**Calculated maximum atomic spin moment, degree of spin polarisation near the Fermi level and density of states near the Fermi level of crystals of space group I4/mmm**

For this report I calculated the maximum atomic spin moment, degree of spin polarisation near the Fermi level and density of states near the Fermi level of 8 crystals of space group I4/mmm with r2SCAN, using the unnamed plane-wave code, and the results are collected in the table. The atomic positions and cell shapes come from a relaxation that I had done before with PBEsol. The mean atomic mass follows from the formula of each crystal and was not obtained from the calculations.

```
crystal   max. spin moment of an atom (μB)  degree of spin polarisation (%)  mean atomic mass (u)  DOS within 0.2 eV of the Fermi level (states/eV per atom)
FeNi3                                  3.1                            67.78                 57.98                                                       0.85
Fe2Si                                  1.8                            27.40                 46.59                                                       0.66
Co2NiMo2                               1.5                            37.45                 73.69                                                       0.83
Fe2CoNi2                               2.8                            64.00                 57.60                                                       0.77
Sr2VO4                                 0.8                            94.71                 41.45                                                       0.28
HoRu2Sn2                               3.6                            60.05                120.90                                                       1.36
Sr2RhO4                                0.6                            85.76                 48.88                                                       0.30
CoCu2                                  1.9                            59.03                 62.01                                                       0.66
```

The maximum atomic spin moment ranges from 0.6 μB for Sr2RhO4 to 3.6 μB for HoRu2Sn2. When I compared the maximum atomic spin moment with the density of states near the Fermi level, a larger maximum atomic spin moment was most of the time linked to a higher density of states near the Fermi level. An example that breaks the pattern is CoCu2 compared with Co2NiMo2. Its maximum atomic spin moment (1.9 μB) is larger than that of Co2NiMo2 (1.5 μB), and still its density of states near the Fermi level (0.66 states/eV per atom) is lower than the 0.83 states/eV per atom of Co2NiMo2.